**On the density of states near the Fermi level and Fermi velocity of crystals of space group Cmmm**

Collected below are the density of states near the Fermi level and Fermi velocity of 11 crystals of space group Cmmm, obtained from PBEsol calculations carried out with FLEUR. The structures used here are those obtained from a preceding relaxation with r2SCAN. The mean atomic mass is not a calculated result. It follows directly from the chemical formula.

```
crystal  DOS within 0.2 eV of the Fermi level (states/eV per atom)  mean atomic mass (u)  mean Fermi velocity (×10⁵ m/s)
In3Ag                                                        0.401                113.08                            11.3
TaSi                                                         0.413                104.52                             8.3
Ta2SiGe                                                      0.414                115.65                             7.5
TaMo                                                         0.694                138.45                             6.7
TaW                                                          0.758                182.39                             6.4
HfSi                                                         0.475                103.29                             5.0
TiMo                                                         1.185                 71.91                             4.5
HfTi2N                                                       0.423                 72.06                             3.6
HfMo2N                                                       0.793                 96.10                             3.5
HfW2N                                                        0.711                140.04                             3.5
AuPd3                                                        1.545                129.06                             2.6
```

Where the density of states near the Fermi level is higher, the Fermi velocity is usually lower. A comparison of TaW with HfTi2N runs the other way. With 0.758 states/eV per atom against 0.423 states/eV per atom, the density of states near the Fermi level of TaW is higher, while its Fermi velocity, 6.4 ×10⁵ m/s against 3.6 ×10⁵ m/s, is higher.